The following 9 crystals that contain hafnium are listed with their band gaps, as calculated in GPAW 26.7.0 with HSE06@PBE. Structures: relaxed with PBE prior to these calculations. The mean atomic mass is not a calculated result. It follows from the formula.

| crystal | structure | band gap (eV) | mean atomic mass (u) |
|---|---|---|---|
| Zr3HfS8 | Pmm2 | 1.95 | 59.1 |
| ZrHf2SnO8 | Amm2 | 4.54 | 57.9 |
| Ba2Hf3PbO9 | P4/mmm | 4.79 | 77.4 |
| Sr2HfO4 | Pbam | 5.09 | 59.7 |
| HfO2 | Pnma | 5.16 | 70.2 |
| RbLaZrHfO6 | Cm | 5.25 | 59.0 |
| MgHfTa2O8 | C2 | 5.72 | 57.7 |
| Zr3HfO8 | P-42m | 6.15 | 48.3 |
| Zr3HfO8 | Pmm2 | 6.16 | 48.3 |

The band gap of Zr3HfO8 (Pmm2), 6.16 eV, is the largest in the table. That of Zr3HfS8, 1.95 eV, is the smallest. Band gap and mean atomic mass tend to move in opposite directions: where band gap is larger, mean atomic mass is mostly lower. The tendency does not hold for HfO2 and ZrHf2SnO8. Although the band gap of HfO2 (5.16 eV) is larger than that of ZrHf2SnO8 (4.54 eV), its mean atomic mass (70.2 u) is higher than that of ZrHf2SnO8 (57.9 u). Not all of these crystals are known to be makeable. Calculations of this kind cannot show this, and some exist only on paper.